This table lists the elastic constant C44 and formation energy of 9 crystals that contain tungsten. The values were calculated with PET-OMAD-S in UPET.

| crystal | structure | C44 (GPa) | formation energy (eV/atom) |
|---|---|---|---|
| TiWSiC | R3m | 1 | −0.46 |
| TiAlW2 | P4/mmm | 63 | 0.07 |
| CuW | P4/nmm | 71 | 0.30 |
| TaWMo2 | Heusler | 80 | −0.12 |
| HfTaWC3 | I4mm | 87 | −0.51 |
| Ta3W2C5 | I4/mmm | 102 | −0.32 |
| TaWMo3N5 | P3m1 | 109 | −0.65 |
| VW3N4 | P-6m2 | 122 | −0.62 |
| VWMo2Si8 | I-4m2 | 166 | −0.55 |

The columns for formation energy and elastic constant C44 show a trend. The elastic constant C44 mostly decreases as the formation energy increases. One exception can be seen when CuW is compared with TiWSiC. CuW has the higher formation energy, 0.30 eV/atom against −0.46 eV/atom. But its elastic constant C44 is higher, 71 GPa against 1 GPa. Of all crystals in the table, CuW has the highest formation energy, at 0.30 eV/atom. TaWMo3N5 has the lowest formation energy, at −0.65 eV/atom.